In this table you will find 17 crystals that contain molybdenum. I computed their product of resistivity and mean free path and Drude plasma energy with r2SCAN, running the unnamed code.

| crystal | resistivity × mean free path (×10⁻¹⁶ Ω m²) | Drude plasma energy (eV) |
|---|---|---|
| Zr2MoC2N (P3m1) | 17.79 | 3.1 |
| TaVMoP3 (P3m1) | 18.37 | 3.3 |
| Ti2RuMoN2 (Imm2) | 17.77 | 3.3 |
| ZrNbMoC2 (R3m) | 17.98 | 3.9 |
| Mo2GeC (P-6m2) | 14.95 | 4.1 |
| VMoN2 (P-6m2) | 11.75 | 4.3 |
| Ti3Ni2Mo (P4/mmm) | 8.65 | 4.4 |
| AlIrWMo (Pmmm) | 12.26 | 4.7 |
| TaWMoP3 (R3) | 11.34 | 4.9 |
| Al2Mo (P6/mmm) | 10.30 | 5.0 |
| Ti2MoCN2 (I4/mmm) | 7.90 | 6.4 |
| TiNbMo2 (P2/m) | 6.25 | 6.6 |
| RuMo (P-3m1) | 6.49 | 6.6 |
| NbWMo2 (Cmmm) | 8.70 | 7.2 |
| TiNbMo2 (Heusler) | 5.20 | 7.8 |
| WMo2 (I4/mmm) | 7.12 | 8.0 |
| TaMo (CsCl type) | 6.90 | 8.0 |

If we sort the table by product of resistivity and mean free path, TiNbMo2 (Heusler) comes at one end with 5.20 ×10⁻¹⁶ Ω m² and TaVMoP3 at the other with 18.37 ×10⁻¹⁶ Ω m². Where the Drude plasma energy is higher, the product of resistivity and mean free path is mostly smaller. I would point to WMo2 and TiNbMo2 (P2/m) as a case that goes against this. Although WMo2 has the higher Drude plasma energy (8.0 eV, compared with 6.6 eV), its product of resistivity and mean free path (7.12 ×10⁻¹⁶ Ω m²) is larger than that of TiNbMo2 (P2/m) (6.25 ×10⁻¹⁶ Ω m²). Another exception I want to point out is TaWMoP3 against Ti3Ni2Mo: TaWMoP3 has the higher Drude plasma energy (4.9 eV versus 4.4 eV), but its product of resistivity and mean free path of 11.34 ×10⁻¹⁶ Ω m² is larger than the 8.65 ×10⁻¹⁶ Ω m² of Ti3Ni2Mo. Of the crystals in the table, 4 contain carbon. Their mean product of resistivity and mean free path is 14.65 ×10⁻¹⁶ Ω m², against 10.08 ×10⁻¹⁶ Ω m² for the remaining ones.